Mean nearest-neighbour distance and surface energy across films with (11-20) faces

In this section we look at 13 films with (11-20) faces, whose mean nearest-neighbour distance and surface energy were calculated with SevenNet-l3i5 in SevenNet and are given in the table below.

\begin{tabular}{lrrrr}
\hline
crystal & crystal structure & film & mean nearest-neighbour distance (Å) & surface energy (J/m²) \\
\hline
AlGaSbP(11-20) & R3m & 8.3 Å & 2.44 & 0.5 \\
CoNi2Si6(11-20) & P-3m1 & 3.8 Å & 2.27 & 1.4 \\
AlGa2AsP2(11-20) & P3m1 & 7.8 Å & 2.36 & 0.7 \\
Ni2Pt2SiGe(11-20) & P3m1 & 5.9 Å & 2.33 & 1.4 \\
Cs2O(11-20) & R-3m & 8.5 Å & 2.65 & 0.2 \\
Mg3SeO2(11-20) & P-3m1 & 6.6 Å & 2.10 & 0.4 \\
TiCrC2(11-20) & R-3m & 5.9 Å & 1.95 & 2.5 \\
AlAgO2(11-20) & R-3m & 8.6 Å & 1.92 & 1.0 \\
Cd2SeS(11-20) & R-3m & 6.0 Å & 2.71 & 0.6 \\
NbP(11-20) & WC type & 8.2 Å & 2.52 & 2.1 \\
NiTe(11-20) & NiAs type & 6.0 Å & 2.52 & 0.4 \\
GaInSbP(11-20) & R3m & 6.3 Å & 2.53 & 0.3 \\
GaBSbN(11-20) & R3m & 7.0 Å & 1.76 & 0.1 \\
\hline
\end{tabular}

The mean nearest-neighbour distance is largest for Cd2SeS(11-20), where it reaches 2.71 Å, and smallest for GaBSbN(11-20), where it comes to 1.76 Å. Setting the mean nearest-neighbour distance beside the surface energy, we see no recognizable trend in the values of this table. The crystals NbP(11-20) and GaInSbP(11-20) have nearly the same mean nearest-neighbour distance, 2.52 Å and 2.53 Å, yet their surface energy differs clearly, at 2.1 J/m² for NbP(11-20) and 0.3 J/m² for GaInSbP(11-20).